# Table of formation energy and density of states near the Fermi level for crystals of space group Imm2

Calculated values of the formation energy and density of states near the Fermi level for 10 crystals of space group Imm2 are collected in the table. The calculations used PBE in VASP. The mean atomic mass is not a result of the calculations. It follows directly from the formula.

| crystal | formation energy (eV/atom) | mean atomic mass (u) | DOS within 0.2 eV of the Fermi level (states/eV per atom) |
|---|---|---|---|
| Si4GeSnC4 | 0.0929 | 35 | 0.096 |
| Si4Ge4SnC | 0.2459 | 53 | 0.112 |
| AlGaSbP3 | -0.0968 | 52 | 0.323 |
| Zn2CoTe3 | -0.2092 | 95 | 0.346 |
| HfSi2C3 | 0.2776 | 45 | 0.347 |
| ZrTaNbN3 | -1.2195 | 68 | 0.381 |
| InSbTe2Se | -0.1090 | 114 | 0.470 |
| Sr2IrS2O2 | -1.4404 | 66 | 0.498 |
| Hf2Ti2MoN5 | -1.4186 | 62 | 0.498 |
| SrZrGa2Ag2 | -0.2670 | 89 | 0.692 |

On the whole, the formation energy is lower where the density of states near the Fermi level is higher. HfSi2C3 goes against this tendency. Its density of states near the Fermi level is higher than that of Si4GeSnC4 (0.347 states/eV per atom against 0.096 states/eV per atom), yet its formation energy, 0.2776 eV/atom, is higher than the 0.0929 eV/atom of Si4GeSnC4.